This report covers 13 point defects in crystals that contain niobium. Their defect formation energy and density of states near the Fermi level were obtained from r2SCAN calculations carried out in the unnamed plane-wave code and are given in the following table.

| crystal | crystal structure | defect | defect formation energy (eV) | DOS within 0.4 eV of the Fermi level (states/eV per atom) |
|---|---|---|---|---|
| NbMoN2 | Pmm2 | Nb-on-Mo antisite, cell of 32 atoms | −1.842 | 0.358 |
| HfNbW2C3 | R3m | C interstitial, cell of 29 atoms | −0.208 | 0.318 |
| TaNbN2 | P-6m2 | Nb-on-Ta antisite, cell of 48 atoms | −0.157 | 0.164 |
| Ti5Nb | P6/mmm | Ti-on-Nb antisite, cell of 36 atoms | −0.018 | 1.144 |
| Nb6AlGa | Pm-3 | Al-on-Ga antisite, cell of 32 atoms | 0.062 | 1.179 |
| TaNbAl6 | Cmmm | Al vacancy (site 1 of 3), cell of 31 atoms | 2.389 | 0.283 |
| Nb2AlC | P6_3/mmc | Al vacancy, cell of 31 atoms | 3.344 | 0.430 |
| Nb2W3 | Fmmm | W vacancy (14-fold site), cell of 34 atoms | 4.181 | 0.620 |
| TiNbRu2O8 | Cmmm | O vacancy (next to 1 Nb, 1 Ru and 1 Ti), cell of 23 atoms | 4.369 | 0.329 |
| NbPS | Immm | S-on-Nb antisite, cell of 30 atoms | 4.684 | 0.332 |
| NbW2S6 | – | S-on-W antisite (site 1 of 2), sheet, cell of 27 atoms | 5.157 | 0.358 |
| Hf2TaNbC4 | C2/m | Hf vacancy (site 1 of 3), cell of 31 atoms | 6.515 | 0.212 |
| ScNbC2 | R-3m | Nb vacancy, cell of 27 atoms | 9.600 | 0.345 |

Of the crystals in the table, the Nb vacancy in ScNbC2 has the highest defect formation energy, at 9.600 eV, and the Nb-on-Mo antisite in NbMoN2 the lowest, at −1.842 eV. The data do not show any evident connection between the density of states near the Fermi level and the defect formation energy.

All defects considered are neutral. Their energies are given for atoms exchanged with the pure elements.